A table of films that contain phosphorus with their mean nearest-neighbour distance and surface energy

The table lists 13 films that contain phosphorus with their mean nearest-neighbour distance and surface energy, calculated with PET-OMat-S in UPET.

| crystal | crystal structure | film | mean nearest-neighbour distance (Å) | surface energy (J/m²) |
|---|---|---|---|---|
| LiMnPO4(100) | I-4 | 12.1 Å | 1.68 | 0.6 |
| InBP2(11-20) | R3m | 5.4 Å | 2.08 | 0.1 |
| Ni2P(10-10) | P-62m | 20.1 Å | 2.23 | 1.3 |
| GaP(110) | zinc blende | 17.3 Å | 2.37 | 0.7 |
| LaNi2P2(100) | I4/mmm | 6.0 Å | 2.37 | 1.2 |
| GaInP2(110) | I-42d | 4.0 Å | 2.37 | 0.5 |
| ZrCoP2(100) | P4/nmm | 5.4 Å | 2.38 | 1.6 |
| GaIn3P4(11-20) | R3m | 4.1 Å | 2.44 | 0.5 |
| WSbP(010) | Cmc2_1 | 12.1 Å | 2.49 | 0.9 |
| CdSnP2(11-20) | P3m1 | 6.2 Å | 2.50 | 0.4 |
| Ga2InSb2P(010) | Imm2 | 4.3 Å | 2.55 | 0.4 |
| TaAsP(100) | C2/m | 11.9 Å | 2.56 | 1.3 |
| In2AsP(100) | Pmn2_1 | 8.6 Å | 2.59 | 0.5 |

The mean nearest-neighbour distance does not follow the surface energy in any clear way here. Of the crystals listed, 5 contain indium. Their mean surface energy is 0.4 J/m², compared with 1.0 J/m² for the others. Of all entries, ZrCoP2(100) has the highest surface energy (1.6 J/m²) and InBP2(11-20) has the lowest (0.1 J/m²).